Table of work function and density of states near the Fermi level: films that contain palladium

For this sheet I ran PBEsol calculations in VASP on 13 films that contain palladium. The table gives the resulting work function and density of states near the Fermi level.

| crystal | crystal structure | film | work function (eV) | DOS within 0.2 eV of the Fermi level (states/eV per atom) |
|---|---|---|---|---|
| Ni2Pd3PtSi3(010) | Amm2 | 21.2 Å | 4.785 | 0.272 |
| PdSi(010) | Pnma | 10.4 Å | 4.764 | 0.340 |
| Ni2PdRuSi4(010) | – | 12 Å, Ru at the surface | 4.341 | 0.388 |
| PdPtGe2(010) | – | 7 Å, Pd at the surface | 4.662 | 0.404 |
| NiPdSiGe(010) | Pmc2_1 | 17.7 Å | 4.331 | 0.405 |
| LiPd2Ge(110) | Heusler | 4.2 Å | 4.071 | 0.421 |
| PdPb2(101) | I4/mcm | 11.1 Å | 4.075 | 0.476 |
| PdPtSi(010) | C2/m | 7.9 Å | 5.073 | 0.542 |
| Sc2TaPd2Sb(110) | – | 9 Å, Ta at the surface | 3.880 | 0.788 |
| Fe3NiPdPt(010) | Amm2 | 3.7 Å | 4.816 | 0.870 |
| Ta8Pd(100) | – | 10 Å, Ta at the surface | 4.028 | 1.094 |
| CuPd3(100) | I4/mmm | 7.6 Å | 5.104 | 1.367 |
| Ag4Au2Pd21(10-11) | – | 11 Å, Au at the surface | 5.215 | 1.595 |

Knowing the density of states near the Fermi level of a crystal in this table tells me little about its work function. In this table Ag4Au2Pd21(10-11) has the largest work function, 5.215 eV, and Sc2TaPd2Sb(110) the smallest, 3.880 eV.